Calculations with PBE in Quantum ESPRESSO yield the density and lattice parameter a of the 8 crystals of space group P6_3/mmc that contain phosphorus in the table. The mean atomic mass is not a result of the calculations but follows from the formula.

```
crystal  density (g/cm³)  mean atomic mass (u)  a (Å)
AlP                  2.4                    29   4.08
CaCuP                4.0                    45   4.04
Li3P                 1.5                    13   4.23
KZnP                 3.0                    45   4.09
SrGa2P2              4.2                    58   3.94
WP2                  8.1                    82   3.38
V2GaP                5.7                    51   3.35
VCoP2                5.6                    43   3.28
```

No crystal in the table exceeds the lattice parameter a of Li3P (4.23 Å), and none falls below that of VCoP2 (3.28 Å). Crystals with a larger lattice parameter a tend to have a lower density. The tendency does not hold for WP2 and VCoP2: the lattice parameter a of WP2 is larger (3.38 Å against 3.28 Å), but its density, 8.1 g/cm³, is higher than that of VCoP2, 5.6 g/cm³.